### Point defects in crystals that contain beryllium: calculated maximum atomic spin moment, change in volume per atom, distance to the site's neighbours and gap between filled and empty levels

Using the unnamed code with r2SCAN, I calculated the maximum atomic spin moment, change in volume per atom, distance to the site's neighbours and gap between filled and empty levels of 7 point defects in crystals that contain beryllium, as listed below.

| crystal | crystal structure | defect | max. spin moment of an atom (μB) | change in volume (%) | mean distance to neighbours (Å) | gap between filled and empty levels (eV) |
|---|---|---|---|---|---|---|
| BeO | wurtzite | 2.78% P | 0.30 | 3.16 | 1.9715 | 0.0 |
| BeSe | zinc blende | Au-doped, cell of 54 atoms | 0.20 | 1.71 | 2.4996 | 0.0 |
| BeCd3S4 | P-43m | Sb-doped, cell of 32 atoms | 0.21 | 2.38 | 2.4294 | 0.0 |
| Na2Be2O3 | P2_1/c | Hg-doped, cell of 28 atoms | 0.16 | 3.74 | 2.4470 | 0.1 |
| BeAg2SiS4 | I-4 | Sb-doped, cell of 40 atoms | 0.13 | 2.72 | 2.5053 | 0.3 |
| BaBe3O4 | P-62c | Cl-doped, cell of 64 atoms | 0.04 | 2.64 | 2.0708 | 0.9 |
| KBe2BO3F2 | R32 | Cl-doped, cell of 36 atoms | 0.12 | 7.80 | 2.0872 | 2.4 |

Of all the crystals in the table, BeO with 2.78% P came out with the largest maximum atomic spin moment, 0.30 μB, while Cl-doped BaBe3O4 came out with the smallest maximum atomic spin moment, 0.04 μB. There was a general tendency for a larger maximum atomic spin moment to go with a smaller gap between filled and empty levels. One exception was Cl-doped KBe2BO3F2: its maximum atomic spin moment was larger than that of Cl-doped BaBe3O4 (0.12 μB against 0.04 μB), yet its gap between filled and empty levels was larger (2.4 eV against 0.9 eV).